**Calculated change in volume per atom, maximum gap near the Fermi level and substitution energy of point defects in crystals that contain gallium**

Calculated values of the change in volume per atom, maximum gap near the Fermi level and substitution energy are presented for 9 point defects in crystals that contain gallium. The calculations were carried out with the unnamed code at the PBEsol level.

| crystal | crystal structure | defect | change in volume (%) | max. gap near the Fermi level (eV) | substitution energy (eV) |
|---|---|---|---|---|---|
| ZnGa2O4 | spinel | P-doped, cell of 28 atoms | 4.8 | 0.640 | 6.3 |
| AlGaO3 | R3c | Ge-doped, cell of 40 atoms | 2.2 | 3.242 | 5.9 |
| GaN | wurtzite | Co-doped, cell of 36 atoms | -0.1 | 0.860 | 3.2 |
| Al5GaAs3P3 | P3m1 | Pb-doped, cell of 48 atoms | 1.2 | 0.443 | 2.3 |
| Ga3InP4 | Amm2 | Cd-doped, cell of 32 atoms | -0.3 | 0.883 | 1.0 |
| Ga2HgSe4 | I-4 | S-doped, cell of 35 atoms | -0.6 | 0.944 | -0.1 |
| Sc3Ga2InN6 | P3m1 | O-doped, cell of 48 atoms | 0.1 | 1.022 | -2.6 |
| GaAgO2 | Pna2_1 | Al-doped, cell of 32 atoms | -0.7 | 0.246 | -2.8 |
| Sc2GaInN4 | P2_1/m | Ti-doped, cell of 32 atoms | -0.2 | 1.116 | -3.1 |

Across the table, the change in volume per atom spans from -0.7 % in Al-doped GaAgO2 up to 4.8 % in P-doped ZnGa2O4. A higher substitution energy is, for the most part, accompanied by a larger change in volume per atom.

One exception is Cd-doped Ga3InP4 relative to O-doped Sc3Ga2InN6. The substitution energy is 1.0 eV for Cd-doped Ga3InP4 and -2.6 eV for O-doped Sc3Ga2InN6, but the change in volume per atom of Cd-doped Ga3InP4, -0.3 %, is smaller than the 0.1 % of O-doped Sc3Ga2InN6. A second counter-example is provided by S-doped Ga2HgSe4 and Ti-doped Sc2GaInN4, where S-doped Ga2HgSe4 has the higher substitution energy (-0.1 eV and -3.1 eV, respectively) but its change in volume per atom is smaller (-0.6 % and -0.2 %, respectively). The mean change in volume per atom is 2.1 % for the 3 crystals that contain oxygen and 0.0 % for all others. Only neutral defects are considered, and their energies correspond to atoms being exchanged with the pure elements.